Table of band gap, mean nearest-neighbour distance and elastic constant C13 for crystals of three elements

For 7 crystals of three elements, the table gives the band gap, mean nearest-neighbour distance and elastic constant C13 as calculated with PBEsol+D3(BJ) in SIESTA 5.4.2.

| crystal | structure | band gap (eV) | mean nearest-neighbour distance (Å) | C13 (GPa) |
|---|---|---|---|---|
| Ca2BrCl3 | P-6m2 | 4.154 | 2.643 | 1.58 |
| Ca2MgO3 | P-3m1 | 3.925 | 2.264 | 71.58 |
| MgCdS2 | P-4m2 | 2.213 | 2.459 | 56.39 |
| Ga2SeS | P-6m2 | 1.079 | 2.397 | 16.96 |
| MgCd4Se5 | I-4m2 | 1.014 | 2.607 | 50.23 |
| Ga3As2P | P3m1 | 0.971 | 2.395 | 37.07 |
| Al2PN | P3m1 | 0.000 | 2.021 | 68.10 |

On the whole, the elastic constant C13 is lower where the mean nearest-neighbour distance is larger. MgCdS2 goes against this tendency. Its mean nearest-neighbour distance is larger than that of Ga3As2P (2.459 Å against 2.395 Å), yet its elastic constant C13, 56.39 GPa, is higher than the 37.07 GPa of Ga3As2P. Looking at the elastic constant C13 column, the highest value belongs to Ca2MgO3 (71.58 GPa) and the lowest to Ca2BrCl3 (1.58 GPa).